**Calculated density and volume per atom for a set of crystals that contain selenium**

The table lists density and volume per atom for 9 crystals that contain selenium, calculated at the PET-OMat-S level with UPET.

| crystal | structure | density (g/cm³) | volume per atom (Å³) |
|---|---|---|---|
| GeSe2 | Fdd2 | 3.745 | 34.081 |
| Zn2Hg2Te2SeS | P3m1 | 6.400 | 29.131 |
| Mg4Pb4SeS7 | Cm | 4.528 | 28.179 |
| Cd2TeSe | P4/nmm | 6.773 | 26.442 |
| ZrHf3Se8 | P2/m | 6.848 | 25.429 |
| VSe | NiAs type | 6.014 | 17.935 |
| Fe3Ni3Se4 | Cm | 6.593 | 16.612 |
| CaRuSeO2 | P4/mmm | 5.132 | 16.314 |
| Cu2SeO | P-4m2 | 6.001 | 15.362 |

Here the volume per atom does not follow the density in any evident way. Dividing the mean atomic mass (u) by the volume per atom (Å³) and multiplying by 1.6605 yields the density in g/cm³. The volume per atom ranges from 15.362 Å³ for Cu2SeO to 34.081 Å³ for GeSe2.